Below are 10 crystals of space group I4/mmm. Their basal-plane Drude plasma energy, longitudinal speed of sound and basal-plane product of resistivity and mean free path come from PBEsol calculations carried out in VASP 6.6.1.

| crystal | basal-plane Drude plasma energy (eV) | longitudinal speed of sound (km/s) | basal-plane product of resistivity and mean free path (×10⁻¹⁶ Ω m²) |
|---|---|---|---|
| HfTi2CN2 | 6.088 | 8.00 | 8.62 |
| YNi2B2C | 4.830 | 6.95 | 9.36 |
| ScNi2Si2 | 4.436 | 6.68 | 11.19 |
| YNi2Si2 | 4.514 | 6.43 | 11.46 |
| TiMo2 | 7.117 | 6.23 | 5.99 |
| LaNi2Si2 | 4.256 | 5.75 | 12.08 |
| InNi2Cu | 5.148 | 5.05 | 13.16 |
| CaNi2As2 | 4.246 | 4.99 | 14.61 |
| InPd3 | 5.335 | 4.60 | 12.75 |
| BaRu2As2 | 3.197 | 4.33 | 24.40 |

HfTi2CN2 has the highest longitudinal speed of sound in the table, 8.00 km/s, and BaRu2As2 the lowest, 4.33 km/s. A higher longitudinal speed of sound tends to go with a smaller basal-plane product of resistivity and mean free path in this table. For YNi2B2C and TiMo2, the longitudinal speed of sound is 6.95 km/s and 6.23 km/s, and the basal-plane product of resistivity and mean free path is 9.36 ×10⁻¹⁶ Ω m² and 5.99 ×10⁻¹⁶ Ω m². Here the crystal with the higher longitudinal speed of sound has the larger basal-plane product of resistivity and mean free path, against the tendency.